For 7 crystals of space group Pmmm that contain copper, the net spin moment per atom, Fermi velocity and formation energy were calculated with PBEsol, using Quantum ESPRESSO. The values are given in the table below.

| crystal | net moment per atom (μB) | mean Fermi velocity (×10⁵ m/s) | formation energy (eV/atom) |
|---|---|---|---|
| AlFe2Cu | 1.116 | 3.75 | −0.0840 |
| Mn2AlCu | 1.361 | 3.15 | 0.0098 |
| CoNiCuPt | 0.723 | 2.30 | 0.0139 |
| Co2CuPt | 0.973 | 2.77 | 0.0426 |
| FeCoCuPd | 1.246 | 3.01 | 0.0515 |
| CoCu2Pt | 0.529 | 2.59 | 0.0614 |
| Fe2CoCu | 1.611 | 3.03 | 0.0973 |

In this set, the Fermi velocity is highest for AlFe2Cu and lowest for CoNiCuPt, with values of 3.75 ×10⁵ m/s and 2.30 ×10⁵ m/s. A higher Fermi velocity tends to go with a larger net spin moment per atom in this table. AlFe2Cu and Fe2CoCu run against this tendency. Although AlFe2Cu has the higher Fermi velocity (3.75 ×10⁵ m/s, compared with 3.03 ×10⁵ m/s for Fe2CoCu), its net spin moment per atom of 1.116 μB is smaller than the 1.611 μB of Fe2CoCu.